The work function, density of states near the Fermi level and mean nearest-neighbour distance of films that contain boron, as calculated

Here are 9 films that contain boron with their work function, density of states near the Fermi level and mean nearest-neighbour distance, calculated with LDA using SIESTA.

| crystal | crystal structure | film | work function (eV) | DOS within 0.2 eV of the Fermi level (states/eV per atom) | mean nearest-neighbour distance (Å) |
|---|---|---|---|---|---|
| Ta2Nb3B5(001) | – | 8 Å, Ta at the surface | 3.72 | 0.252 | 2.061 |
| Ta7Nb2B6(100) | – | 9 Å, Nb at the surface | 3.83 | 0.573 | 2.160 |
| Ta7Mo2B6(100) | – | 9 Å, Mo at the surface | 4.37 | 0.586 | 2.150 |
| MoB(001) | Cmcm | 9.2 Å | 4.45 | 0.640 | 2.032 |
| Ta7V2B6(100) | – | 9 Å, V at the surface | 4.18 | 0.651 | 2.134 |
| Co2PdRe3B3(100) | – | 8 Å, Pd at the surface | 5.39 | 0.671 | 2.133 |
| Co2AuRe3B3(100) | – | 8 Å, Au at the surface | 5.41 | 0.672 | 2.148 |
| Co2PtRe3B3(100) | – | 8 Å, Pt at the surface | 5.56 | 0.700 | 2.142 |
| CoReB(100) | – | 8 Å, Co at the surface | 5.38 | 0.841 | 2.116 |

The highest density of states near the Fermi level belongs to CoReB(100) (0.841 states/eV per atom), while Ta2Nb3B5(001) has the lowest (0.252 states/eV per atom). There is a tendency for a larger work function to come with a higher density of states near the Fermi level. Against this, Co2AuRe3B3(100) has a larger work function than CoReB(100) (5.41 eV against 5.38 eV), while its density of states near the Fermi level is lower: 0.672 states/eV per atom against 0.841 states/eV per atom. On average, the density of states near the Fermi level is 0.515 states/eV per atom for the 4 crystals that contain tantalum and 0.705 states/eV per atom for the others.